### Density and band gap for a set of crystals of space group Cmcm

This table holds 7 crystals of space group Cmcm. The density and band gap shown for each were calculated with r2SCAN+rVV10 in the unnamed code.

| crystal | density (g/cm³) | band gap (eV) |
|---|---|---|
| CaBi2 | 8.3 | 0.0 |
| PbSe | 8.4 | 1.2 |
| GaN | 6.2 | 1.2 |
| PbS | 7.7 | 1.3 |
| Na2CrO4 | 2.9 | 3.1 |
| AlN | 3.3 | 3.4 |
| MgO | 3.1 | 3.9 |

On the whole, density falls as band gap rises in this table, though not in every case. Compare PbSe with CaBi2: with band gap values of 1.2 eV and 0.0 eV, the band gap of PbSe is larger. Its density, however, is higher, at 8.4 g/cm³ against 8.3 g/cm³.